This table holds calculated defect formation energy, density of states near the Fermi level, maximum shift of a host atom and outward shift of the neighbours for 12 titanium vacancies. The method was PBEsol, and the program GPAW 26.7.0.

| crystal | crystal structure | defect | defect formation energy (eV) | DOS within 0.4 eV of the Fermi level (states/eV per atom) | max. shift of a host atom (Å) | mean outward shift of neighbours (Å) |
|---|---|---|---|---|---|---|
| LiTi2S4 | spinel | Ti vacancy, cell of 27 atoms | 4.39 | 0.136 | 0.20 | 0.06 |
| Ti2TaNbAl12 | Pmmm | Ti vacancy, cell of 31 atoms | 2.77 | 0.332 | 0.11 | -0.01 |
| TiAl3 | I4/mmm | Ti vacancy, cell of 35 atoms | 0.91 | 0.452 | 0.15 | -0.02 |
| Ti3Al8Mo | Amm2 | Ti vacancy (site 3 of 3), cell of 35 atoms | 1.63 | 0.513 | 0.10 | -0.04 |
| ZrTi3P2Te4 | – | Ti vacancy (site 3 of 3), sheet, cell of 19 atoms | 3.76 | 0.532 | 0.65 | 0.07 |
| ZrTiGe2 | Pmma | Ti vacancy, cell of 31 atoms | 1.86 | 0.566 | 0.37 | -0.09 |
| HfTi3Ge4 | Pmmm | Ti vacancy (next to 8 Ge and 4 Ti), cell of 31 atoms | 2.09 | 0.650 | 0.09 | -0.04 |
| Ti3NbSi2C2 | Pmm2 | Ti vacancy (site 1 of 3), cell of 31 atoms | 3.59 | 0.652 | 0.21 | 0.19 |
| Ti2Ga2PtRh | P-6m2 | Ti vacancy, cell of 35 atoms | 2.36 | 0.654 | 0.18 | -0.03 |
| Ti2C | Fd-3m | Ti vacancy, cell of 23 atoms | 5.22 | 0.705 | 0.06 | 0.06 |
| Ti5Te4 | I4/m | Ti vacancy (12-fold site), cell of 26 atoms | 2.05 | 0.824 | 0.10 | -0.03 |
| Ti2Ga | P6_3/mmc | Ti vacancy (14-fold site), cell of 35 atoms | 1.67 | 1.010 | 0.27 | -0.02 |

In general, the outward shift of the neighbours is larger where the defect formation energy is higher. The Ti vacancy in HfTi3Ge4 and the Ti vacancy in TiAl3 do not follow the tendency. The defect formation energy is 2.09 eV for the Ti vacancy in HfTi3Ge4 and 0.91 eV for the Ti vacancy in TiAl3, so higher for the Ti vacancy in HfTi3Ge4, while the outward shift of the neighbours of the Ti vacancy in HfTi3Ge4 (-0.04 Å) is smaller than that of the Ti vacancy in TiAl3 (-0.02 Å). The tendency is broken by the Ti vacancy in Ti2C and the Ti vacancy in Ti3NbSi2C2 as well. The defect formation energy is higher for the Ti vacancy in Ti2C (5.22 eV) than for the Ti vacancy in Ti3NbSi2C2 (3.59 eV), while the outward shift of the neighbours of the Ti vacancy in Ti2C (0.06 Å) is smaller than the outward shift of the neighbours of the Ti vacancy in Ti3NbSi2C2 (0.19 Å). The mean defect formation energy is 1.77 eV among the 3 crystals that contain aluminium and 3.00 eV among the remainder. The defects are neutral, and their energies refer to atoms exchanged with the pure elements.